We calculated the maximum shift of a host atom and defect formation energy of 16 nitrogen vacancies with r2SCAN, using VASP. The results are shown in the table below.

\begin{tabular}{lrrrr}
\hline
crystal & crystal structure & defect & max. shift of a host atom (Å) & defect formation energy (eV) \\
\hline
TaW2N3 & R32 & N vacancy, cell of 23 atoms & 0.071 & 1.0 \\
AlInSbN & P3m1 & N vacancy (next to 1 Al), cell of 31 atoms & 0.552 & 1.3 \\
WMo3N4 & P-6m2 & N vacancy (next to 6 Mo), cell of 31 atoms & 0.062 & 1.7 \\
Y3ScIn2N6 & Pmmm & N vacancy (next to 4 In and 2 Y), cell of 23 atoms & 0.131 & 1.7 \\
Ge3Sn3N8 & P-6 & N vacancy (next to 2 Ge and 1 Sn), cell of 27 atoms & 0.422 & 1.9 \\
TiTaCN & R3m & N vacancy, cell of 27 atoms & 0.085 & 2.4 \\
Sc3InN4 & I4/mmm & N vacancy (next to 2 In and 4 Sc), cell of 31 atoms & 0.194 & 2.7 \\
Zr2Hf3N5 & R-3m & N vacancy (site 1 of 3), cell of 29 atoms & 0.051 & 3.6 \\
Zr4HfN5 & I4/m & N vacancy (next to 1 Hf and 5 Zr), cell of 29 atoms & 0.056 & 3.6 \\
ScAlGa3InN6 & R3 & N vacancy (next to 3 Ga and 1 Sc), cell of 23 atoms & 0.226 & 3.7 \\
YSc5N6 & P-3m1 & N vacancy (site 3 of 3), cell of 35 atoms & 0.106 & 3.7 \\
TaNbN & P31m & N vacancy (site 2 of 2), cell of 26 atoms & 0.040 & 3.8 \\
HfTiN2 & P4/mmm & N vacancy (next to 4 Hf and 2 Ti), cell of 31 atoms & 0.013 & 3.9 \\
AlIn2N3 & P3m1 & N vacancy (next to 3 Al and 1 In), cell of 23 atoms & 0.326 & 3.9 \\
Sc5AlN6 & P2/m & N vacancy (site 3 of 4), cell of 23 atoms & 0.133 & 4.0 \\
Sc5Al3N8 & P-6m2 & N vacancy (site 2 of 5), cell of 47 atoms & 0.147 & 4.5 \\
\hline
\end{tabular}

The crystal with the highest defect formation energy is the N vacancy in Sc5Al3N8 (4.5 eV), and the one with the lowest defect formation energy is the N vacancy in TaW2N3 (1.0 eV). The maximum shift of a host atom and the defect formation energy show no clear connection in these results. Looking only at the maximum shift of a host atom, we could hardly tell the N vacancy in Y3ScIn2N6 (0.131 Å) from the N vacancy in Sc5AlN6 (0.133 Å). Their defect formation energy, however, is clearly different, with 1.7 eV for the N vacancy in Y3ScIn2N6 and 4.0 eV for the N vacancy in Sc5AlN6.

The defects here are neutral, and their energies are given for atoms exchanged with the pure elements.